For 7 crystals that contain carbon, the formation energy, volume per atom, effective electron mass and effective hole mass were calculated with PBEsol in VASP 6.6.1. The results are listed in the table below.

```
crystal,structure,formation energy (eV/atom),volume per atom (Å³),electron mass (mₑ),hole mass (mₑ)
CsLuScAsC,P4_2mc,-0.39,30.255,2.129,0.745
BaCSIN,P2_1/m,-0.94,26.140,1.129,0.926
Li2SeC2SN2,Pm,-0.28,21.666,1.436,1.272
ScIn3C3,P6_3/mmc,0.53,15.178,0.091,0.177
KLaSiCO6,Pmn2_1,-2.42,14.722,0.603,1.843
GeSiC2,P6_3mc,0.05,11.099,0.373,0.542
CO2,P4_12_12,-0.98,7.569,0.920,1.401
```

Crystals with a larger effective hole mass tend to have a lower formation energy. Compare Li2SeC2SN2 (effective hole mass 1.272 mₑ, formation energy -0.28 eV/atom) with CsLuScAsC (effective hole mass 0.745 mₑ, formation energy -0.39 eV/atom). The effective hole mass is larger for Li2SeC2SN2, but the formation energy is higher, contrary to the tendency. Of the crystals listed, ScIn3C3 has the highest formation energy, 0.53 eV/atom, and KLaSiCO6 has the lowest, -2.42 eV/atom. Whether every crystal listed here can actually be made is not settled by such calculations, and some are known only on paper.